Computed values: bulk modulus, Young's modulus and band gap of crystals that contain barium

Below you will find 12 crystals that contain barium. Their bulk modulus, Young's modulus and band gap were calculated with LDA, and SIESTA was the program used. Keep in mind that LDA usually gives band gaps smaller than the measured values.

| crystal | bulk modulus (GPa) | Young's modulus (GPa) | band gap (eV) |
|---|---|---|---|
| BaNiAgP2 (I-4m2) | 69.03 | 89 | 0.00 |
| Ba2TiSnO6 (Fm-3m) | 178.07 | 282 | 2.90 |
| Ba2CaMoO6 (Fm-3m) | 136.20 | 195 | 2.04 |
| BaSrScTaO6 (F-43m) | 179.18 | 279 | 3.05 |
| BaCaLi2H6 (Fm-3m) | 50.03 | 117 | 1.54 |
| BaTiO3 (cubic perovskite) | 196.61 | 318 | 1.75 |
| Ba2ZrTaO6 (Fm-3m) | 191.61 | 262 | 0.00 |
| BaSr3F8 (Pm-3m) | 85.27 | 95 | 6.49 |
| Ba4Sb2O (I4/mmm) | 45.21 | 60 | 0.66 |
| Ba3SrF8 (Pm-3m) | 79.06 | 81 | 6.41 |
| BaAlS2F (P4/mmm) | 85.42 | 146 | 0.00 |
| BaBiClO2 (Cmcm) | 49.96 | 57 | 3.18 |

The highest Young's modulus belongs to BaTiO3, at 318 GPa. At the other end sits BaBiClO2, whose Young's modulus of 57 GPa is the lowest in the table. As a general pattern, the bulk modulus tends to be higher where the Young's modulus is higher. Some crystals may not follow it. Exceptions do occur, such as Ba2TiSnO6 compared with Ba2ZrTaO6. With 282 GPa against 262 GPa, Ba2TiSnO6 has the higher Young's modulus, but its bulk modulus (178.07 GPa) is lower than that of Ba2ZrTaO6 (191.61 GPa). Splitting the table into two groups helps. Those that contain oxygen, 7 crystals in all, average 208 GPa in Young's modulus, compared with 106 GPa for the rest.